**Crystals of space group P-3m1 that contain palladium: calculated elastic constant C33 and minimum optical phonon frequency**

Calculated values of the elastic constant C33 and minimum optical phonon frequency are presented for 18 crystals of space group P-3m1 that contain palladium. The calculations were carried out with UPET at the PET-OMat-S level.

\begin{tabular}{lrr}
\hline
crystal & C33 (GPa) & min. optical phonon at Γ (cm⁻¹) \\
\hline
ZrPdTe4 & 28 & 19 \\
TiPdTe4 & 31 & 21 \\
Fe3Pd & 251 & 26 \\
NiPd5Te6 & 129 & 29 \\
In3Ag2Au3Pd4 & 173 & 29 \\
Rb4PdPtC4 & 251 & 31 \\
Co6Pd & 319 & 32 \\
Cd3Ag2Au3Pd4 & 189 & 36 \\
Au3Pd4Sn2 & 141 & 41 \\
InPdSn2 & 102 & 45 \\
Pd3Ir & 297 & 56 \\
TiAl2Pd3 & 237 & 68 \\
PdPtSn2 & 203 & 90 \\
CuPdSn2 & 129 & 109 \\
Al2PdSi2 & 113 & 114 \\
Ni3PdSi2 & 229 & 119 \\
NiPdSn2 & 163 & 127 \\
CoPdSn2 & 184 & 135 \\
\hline
\end{tabular}

The minimum optical phonon frequency is highest for CoPdSn2, at 135 cm⁻¹, and lowest for ZrPdTe4, at 19 cm⁻¹. Comparison of the elastic constant C33 with the minimum optical phonon frequency reveals no consistent trend across these crystals. The 3 crystals that contain tellurium have a mean minimum optical phonon frequency of 23 cm⁻¹, compared with 71 cm⁻¹ for the remainder.